The table collects the calculated formation energy and density of states near the Fermi level of 9 crystals that contain tellurium, obtained with vdW-DF-cx as implemented in SIESTA 5.4.2.

```
crystal	formation energy (eV/atom)	DOS within 0.2 eV of the Fermi level (states/eV per atom)
LiGaTe2 (I4/mcm)	-0.555	0.09
GaAgTe2 (I4/mcm)	-0.034	0.20
Ga2Te2Se (R-3m)	-0.261	0.39
TiPtTe2S2 (P2/m)	-0.762	0.41
CoPb2TeSe2 (P3m1)	-0.208	0.45
AsTe3H (R-3)	0.236	0.49
NiPb2TeSe2 (P3m1)	-0.232	0.54
Sc2SnTe4 (R-3m)	-0.382	0.90
NbTeSe (P6_3mc)	-0.646	1.03
```

The formation energy is highest for AsTe3H (0.236 eV/atom) and lowest for TiPtTe2S2 (-0.762 eV/atom). For the crystals considered here, formation energy and density of states near the Fermi level vary largely independently of each other.